**Calculated mean nearest-neighbour distance and formation energy of crystals of space group Pm**

This table lists the mean nearest-neighbour distance and formation energy of 15 crystals of space group Pm, calculated with PET-OMAD-S in UPET 0.3.1. Unlike the other columns, the mean atomic mass is simply worked out from each formula.

```
crystal        mean nearest-neighbour distance (Å)  mean atomic mass (u)  formation energy (eV/atom)
Ti3PtSi4                                    2.4570                  56.4                      −0.675
HfSiC2                                      1.9665                  57.6                      −0.151
AlInAsP                                     2.4496                  61.9                      −0.333
Al4Ga4SbAs7                                 2.4639                  64.6                      −0.335
Ga7BAs8                                     2.3294                  68.6                      −0.230
Be3CdTe2Se2                                 2.3221                  69.1                      −0.486
ZrNb2IrSi4                                  2.5139                  72.7                      −0.645
Al3Ga2In3As8                                2.4915                  72.8                      −0.300
Cd8TeSe3S4                                  2.5647                  87.0                      −0.559
MgGeTe3                                     2.8080                  95.9                      −0.275
Ga4Tl4TeSe2S5                               2.5480                  96.4                      −0.543
Al4GaIn5Sb10                                2.7046                  98.5                      −0.083
InCuAgSn                                    2.7010                 101.2                       0.057
AlGa4In3Sb8                                 2.6823                 101.5                      −0.085
Zn2Hg4Te3S3                                 2.5215                 117.7                      −0.256
```

The largest mean nearest-neighbour distance in the table belongs to MgGeTe3, at 2.8080 Å, and the smallest mean nearest-neighbour distance belongs to HfSiC2, at 1.9665 Å. There is a general tendency here: the mean nearest-neighbour distance is mostly larger where the mean atomic mass is higher. Zn2Hg4Te3S3 and MgGeTe3 go against the trend. With 117.7 u against 95.9 u, Zn2Hg4Te3S3 has the higher mean atomic mass, yet its mean nearest-neighbour distance of 2.5215 Å is smaller than the 2.8080 Å of MgGeTe3.